Data brief: density and mean nearest-neighbour distance of crystals of space group I4/mmm

This brief covers 9 crystals of space group I4/mmm. Their density and mean nearest-neighbour distance were calculated with r2SCAN, run in VASP. Mean atomic masses are taken from the formulae, not from the calculations.

| crystal | density (g/cm³) | mean nearest-neighbour distance (Å) | mean atomic mass (u) |
|---|---|---|---|
| TlCu2Te2 | 7.787 | 2.811 | 117.33 |
| AuPd3 | 13.734 | 2.801 | 129.06 |
| MgPb2Te2Se | 6.847 | 2.867 | 128.81 |
| TlNi2Se2 | 7.917 | 2.561 | 95.94 |
| Ba2PdF6 | 5.801 | 2.314 | 55.01 |
| CoNi4Si10 | 4.974 | 2.305 | 38.30 |
| Zr2Cu | 7.048 | 2.853 | 82.00 |
| HfZn3 | 9.780 | 2.731 | 93.66 |
| TiRu2CN2 | 8.131 | 2.074 | 48.34 |

MgPb2Te2Se has the largest mean nearest-neighbour distance (2.867 Å), while TiRu2CN2 has the smallest mean nearest-neighbour distance (2.074 Å). Where the mean atomic mass is higher, the mean nearest-neighbour distance is mostly larger too. Compare AuPd3 with Zr2Cu: the mean atomic mass is 129.06 u against 82.00 u, so higher for AuPd3, while the mean nearest-neighbour distance of AuPd3 is smaller, 2.801 Å against 2.853 Å.